For 6 crystals that contain oxygen, the density of states near the Fermi level and Young's modulus were calculated with PBE using SIESTA and are given below.

```
crystal,structure,DOS within 0.2 eV of the Fermi level (states/eV per atom),Young's modulus (GPa)
SrFeO3,cubic perovskite,0.214,231.2
MnWO4,Cmmm,0.263,184.8
AlInO3,cubic perovskite,0.272,229.4
CuPbO2,P4/mmm,0.395,125.7
Cu2GeO4,I-42m,0.520,90.4
CuO,zinc blende,1.210,42.4
```

Of the crystals listed, CuO has the highest density of states near the Fermi level (1.210 states/eV per atom) and SrFeO3 the lowest (0.214 states/eV per atom). In general, the density of states near the Fermi level is lower where the Young's modulus is higher. The tendency fails for AlInO3 and MnWO4. Although AlInO3 has the higher Young's modulus, 229.4 GPa against 184.8 GPa, its density of states near the Fermi level of 0.272 states/eV per atom is higher than the 0.263 states/eV per atom of MnWO4. A mean density of states near the Fermi level of 0.708 states/eV per atom is found for the 3 crystals that contain copper, against 0.250 states/eV per atom for the remaining ones.